Here are 11 films with (11-20) faces, each with its surface energy and band gap. The numbers come from calculations with AM05, run in SIESTA 5.4.2.

```
crystal	crystal structure	film	surface energy (J/m²)	band gap (eV)
ZrHf(11-20)	WC type	6.3 Å	2.1	0.0
Zn3Cd2S5(11-20)	R3m	5.9 Å	0.4	2.5
MgZnSe2(11-20)	P3m1	6.1 Å	0.4	2.7
LiVO2(11-20)	R-3m	5.5 Å	1.3	0.0
CaMg(11-20)	R-3m	7.4 Å	0.7	0.0
Ca2SbBr(11-20)	P-6m2	7.9 Å	0.3	1.4
ZnTe(11-20)	wurtzite	6.4 Å	0.3	2.3
AlN(11-20)	wurtzite	9.4 Å	2.5	3.1
KYS2(11-20)	R-3m	4.0 Å	0.5	3.2
Mg2PtSn(11-20)	P6_3/mmc	11.5 Å	1.0	0.0
LaLuO3(11-20)	P3m1	3.7 Å	1.0	3.4
```

Among the crystals, 3 contain zinc. Their mean surface energy is 0.4 J/m², compared with 1.2 J/m² for the others. For this set of crystals, the surface energy does not track the band gap.